**Distance to the site's neighbours, maximum gap near the Fermi level and change in volume per atom of boron-doped crystals**

For 10 boron-doped crystals, the distance to the site's neighbours, maximum gap near the Fermi level and change in volume per atom were obtained from GFN1-xTB calculations in tblite 0.8.0 and are collected in the following table.

| crystal | crystal structure | defect | mean distance to neighbours (Å) | max. gap near the Fermi level (eV) | change in volume (%) |
|---|---|---|---|---|---|
| Ge | P4_32_12 | B-doped, cell of 24 atoms | 2.2224 | 0.56 | -3.525 |
| Si3Ge7 | R3m | B-doped, cell of 30 atoms | 2.2123 | 0.28 | -2.944 |
| Si4Ge5Sn | Cm | B-doped, cell of 30 atoms | 2.2101 | 0.30 | -2.827 |
| SiGe5 | Imm2 | B-doped, +1% biaxial strain in the (001) plane, cell of 30 atoms | 2.1735 | 0.21 | -2.438 |
| Si3Ge | R3m | B-doped, +4.5% biaxial strain in the (0001) plane, cell of 28 atoms | 2.2547 | 0.23 | -1.879 |
| SiGe | R3m | B-doped, +2.4% biaxial strain in the (0001) plane, cell of 32 atoms | 2.2096 | 0.24 | -1.501 |
| SiC | wurtzite | B-doped, −0.75% biaxial strain in the (0001) plane, cell of 36 atoms | 1.7442 | 2.30 | -0.987 |
| C | R-3m | B-doped, −0.75% biaxial strain in the (0001) plane, cell of 32 atoms | 1.4806 | 0.24 | 0.165 |
| SiC7 | P-43m | B-doped, cell of 32 atoms | 1.7266 | 3.75 | 0.976 |
| GeC | P3m1 | B-doped, cell of 40 atoms | 2.0491 | 2.67 | 1.035 |

In most cases, the distance to the site's neighbours is smaller where the change in volume per atom is larger. A deviation is observed for B-doped Si3Ge compared with B-doped Si3Ge7. Its change in volume per atom is larger (-1.879 % against -2.944 %), but its distance to the site's neighbours (2.2547 Å) is larger than that of B-doped Si3Ge7 (2.2123 Å). The mean change in volume per atom amounts to 0.297 % for the 4 crystals that contain carbon and to -2.519 % for the others.